For 8 crystals of space group R3 that contain sulfur we calculated the band gaps with HSE06@PBE in GPAW 26.7.0, and the table collects the results. Before any of this, the structures had already been relaxed with PBEsol. The mean atomic mass is not a calculated result. It follows directly from the formula.

```
crystal    mean atomic mass (u)  band gap (eV)
MgZn5S6                    45.3           3.56
Au6AsPS6                  105.7           2.14
Mg6TeSeS4                  40.1           3.56
Ag6AsPS6                   67.5           1.81
Ag6SbPS6                   70.9           1.72
AlIn3S6                    56.4           1.94
MgHgSi2S6                  47.3           2.33
Ag6BiPS6                   77.1           1.87
```

The band gap in Ag6AsPS6 1.81 eV, Ag6SbPS6 1.72 eV, Ag6BiPS6 1.87 eV, where one element steps down its group, neither increases nor decreases throughout. The band gap and the mean atomic mass mostly pull in opposite directions here. Where the band gap is larger, the mean atomic mass is usually lower. Not every pair fits. For Au6AsPS6 the band gap is 2.14 eV and for Ag6AsPS6 it is 1.81 eV, so Au6AsPS6 is ahead there. Its mean atomic mass, however, is higher: 105.7 u for Au6AsPS6, 67.5 u for Ag6AsPS6. The 3 crystals that contain magnesium have a mean band gap of 3.15 eV. For the rest, the mean is 1.90 eV.